The following table contains calculated density of states near the Fermi level and change in volume per atom for 8 point defects in crystals that contain hafnium. The calculations were done with rev-vdW-DF2 in CP2K 2026.2.

<table>
<tr><th>crystal</th><th>crystal structure</th><th>defect</th><th>DOS within 0.4 eV of the Fermi level (states/eV per atom)</th><th>change in volume (%)</th></tr>
<tr><td>HfWS4</td><td>P-6m2</td><td>25% P</td><td>0.3</td><td>-1.4</td></tr>
<tr><td>HfTaC2</td><td>R-3m</td><td>14.3% W</td><td>0.3</td><td>-0.6</td></tr>
<tr><td>ZrHfBr3Cl3</td><td>P31m</td><td>11.1% Se</td><td>0.2</td><td>1.0</td></tr>
<tr><td>Hf2Ta3C5</td><td>R-3m</td><td>20% O</td><td>0.3</td><td>-0.1</td></tr>
<tr><td>ZrHfTa2Se8</td><td>P2/m</td><td>12.5% As</td><td>0.3</td><td>-0.6</td></tr>
<tr><td>HfTe2</td><td>CdI2 type</td><td>As-doped, cell of 27 atoms</td><td>0.2</td><td>-1.3</td></tr>
<tr><td>ZrHfTa2Si4</td><td>Pmm2</td><td>25% Nb, +2% biaxial strain in the (001) plane</td><td>0.5</td><td>0.0</td></tr>
<tr><td>HfN</td><td>rock salt</td><td>6.25% Cd</td><td>0.3</td><td>1.3</td></tr>
</table>

I could not identify a clear trend linking the densities of states near the Fermi level to the changes in volume per atom in this set. HfN with 6.25% Cd has the largest change in volume per atom in the table, at 1.3 %, while the smallest change in volume per atom, -1.4 %, belongs to HfWS4 with 25% P.